## Ionisation energy, effective electron mass and minimum direct gap of single layers

The table lists 7 single layers with their ionisation energy, effective electron mass and minimum direct gap. We calculate all values with r2SCAN in VASP. We take the structures as relaxed with r2SCAN+rVV10.

```
crystal,ionisation energy (eV),electron mass (mₑ),minimum direct gap (eV)
BN,6.0,0.941,5.437
GeSnS3,5.8,0.512,2.241
MoTe4Br,5.3,0.471,1.339
CdH2O2,4.6,0.453,2.883
WMoTe4,4.9,0.400,1.170
Tl2O,5.0,0.135,1.196
GeSnSb4Te8,4.8,0.098,0.801
```

The table shows a trend. The effective electron mass is usually larger in crystals whose ionisation energy is higher. CdH2O2 has an ionisation energy of 4.6 eV and an effective electron mass of 0.453 mₑ. Tl2O has a higher ionisation energy, 5.0 eV. Its effective electron mass, 0.135 mₑ, is nonetheless smaller. This pair goes against the trend. CdH2O2 shows the lowest ionisation energy, 4.6 eV. BN shows the highest, 6.0 eV.